**Work function and density of states near the Fermi level across films that contain yttrium**

Below are calculated values of the work function and density of states near the Fermi level for 6 films that contain yttrium. The method throughout was PBEsol, run in CP2K 2026.2. Before these calculations, all structures were relaxed with PBE.

```
crystal         crystal structure    film  work function (eV)  DOS within 0.2 eV of the Fermi level (states/eV per atom)
LaY(10-10)              NiAs type  12.7 Å                3.25                                                        1.7
YPdGe(110)           half-Heusler   6.8 Å                3.60                                                        0.7
LuYBiAs(11-20)                R3m   6.3 Å                3.95                                                        0.5
YCoCuP2(100)                I-4m2   7.7 Å                3.98                                                        0.6
YPd2Sb2(100)               P4/nmm   8.9 Å                4.14                                                        0.4
YAs(001)                rock salt  14.6 Å                4.30                                                        0.1
```

For work function, the extremes are YAs(001) at 4.30 eV and LaY(10-10) at 3.25 eV, the former being the largest and the latter the smallest in the set. By and large, the density of states near the Fermi level falls as the work function rises. Crystals whose work function is larger tend to have a density of states near the Fermi level that is lower. Compare YCoCuP2(100) and LuYBiAs(11-20). Although YCoCuP2(100) has the larger work function (3.98 eV, with 3.95 eV for LuYBiAs(11-20)), its density of states near the Fermi level is higher, at 0.6 states/eV per atom against 0.5 states/eV per atom.